For 11 crystals of space group P-3m1 that contain nitrogen, the effective electron mass and minimum direct gap were calculated with PBE, using FLEUR MaX-R8.1. The values are collected below. All structures used here come from an earlier relaxation with PBEsol.

| crystal | electron mass (mₑ) | minimum direct gap (eV) |
|---|---|---|
| Al2InN3 | 0.36 | 2.973 |
| Sc2AlN3 | 0.30 | 1.836 |
| Mg2CdN2 | 0.10 | 0.868 |
| Y2InN3 | 0.42 | 1.980 |
| SrMg2N2 | 0.20 | 1.890 |
| Sc2InN3 | 0.52 | 2.118 |
| LaIn2N3 | 0.14 | 0.992 |
| CaMg2N2 | 0.22 | 2.191 |
| YIn2N3 | 0.14 | 1.023 |
| Sc2GaN3 | 0.40 | 2.008 |
| Ca2NF | 0.38 | 1.776 |

- The effective electron mass is largest for Sc2InN3 (0.52 mₑ) and smallest for Mg2CdN2 (0.10 mₑ).
- Sorting by minimum direct gap roughly sorts by effective electron mass as well, in the same direction.
- One case against the tendency: Al2InN3 has a minimum direct gap of 2.973 eV and Y2InN3 one of 1.980 eV, but the effective electron mass of Al2InN3 (0.36 mₑ) is smaller than that of Y2InN3 (0.42 mₑ).
- CaMg2N2 and Ca2NF likewise do not follow the pattern. CaMg2N2 has a larger minimum direct gap than Ca2NF (2.191 eV and 1.776 eV), while its effective electron mass is smaller, at 0.22 mₑ for CaMg2N2 and 0.38 mₑ for Ca2NF.
- Down the group, the effective electron mass grows step by step: Sc2AlN3 0.30 mₑ, Sc2GaN3 0.40 mₑ, Sc2InN3 0.52 mₑ.
- Split by whether they contain scandium, the crystals give mean effective electron masses of 0.41 mₑ (the 3 that do) and 0.24 mₑ (the rest).